This table summarizes calculated values of product of resistivity and mean free path, Drude plasma energy and lattice parameter a for 6 crystals of space group Pm-3m that contain oxygen. Each value comes from r2SCAN+rVV10, as implemented in the unnamed code.

```
crystal  resistivity × mean free path (×10⁻¹⁶ Ω m²)  Drude plasma energy (eV)  a (Å)
Sc3AlO                                         13.3                     3.746  4.361
Sc3GaO                                         14.2                     3.668  4.325
Sc3InO                                         14.8                     3.465  4.420
Sc3ZnO                                         19.7                     3.048  4.333
MgSc3O                                         20.2                     2.862  4.468
Sc3CuO                                         27.4                     1.923  4.310
```

In terms of lattice parameter a, the table spans from Sc3CuO, at 4.310 Å, up to MgSc3O, at 4.468 Å. There is no evident connection here between the Drude plasma energy and the lattice parameter a. Down the group, the series Sc3AlO 4.361 Å, Sc3GaO 4.325 Å, Sc3InO 4.420 Å gives a lattice parameter a that changes direction along the way.